Point defects in crystals that contain carbon: calculated change in volume per atom, density of states near the Fermi level and distance to the site's neighbours

The table lists the change in volume per atom, density of states near the Fermi level and distance to the site's neighbours of 8 point defects in crystals that contain carbon, calculated with PBE in VASP.

```
crystal      crystal structure                      defect  change in volume (%)  DOS within 0.4 eV of the Fermi level (states/eV per atom)  mean distance to neighbours (Å)
TaNbC2                   P-6m2                       25% P                10.684                                                       0.46                           2.6180
W2MoC3                   P-6m2                     16.7% P                 5.976                                                       0.23                           2.4281
HfTi2CN2                  P3m1                     12.5% P                 4.803                                                       0.34                           2.3992
V2CN                    P4/mmm                       25% B                 1.083                                                       0.62                           2.1388
Ti3Cr3Al2C4               P3m1                    16.7% Nb                 1.011                                                       0.63                           2.2283
Ti2CN                   P4/mmm  Nb-doped, cell of 32 atoms                 0.836                                                       0.32                           2.1775
Si2GeC                    P3m1                     11.1% N                 0.507                                                       0.21                           2.0770
Hf2CN                       Pm                     8.33% V                -1.727                                                       0.28                           2.2803
```

In most cases, the distance to the site's neighbours is larger where the change in volume per atom is larger. V2CN with 25% B and Hf2CN with 8.33% V run counter to this trend. The change in volume per atom is 1.083 % for V2CN with 25% B and -1.727 % for Hf2CN with 8.33% V, whereas the distance to the site's neighbours is 2.1388 Å and 2.2803 Å, so that the distance to the site's neighbours of V2CN with 25% B is smaller despite its larger change in volume per atom. The smallest change in volume per atom in the table is that of Hf2CN with 8.33% V (-1.727 %), and the largest change in volume per atom is that of TaNbC2 with 25% P (10.684 %).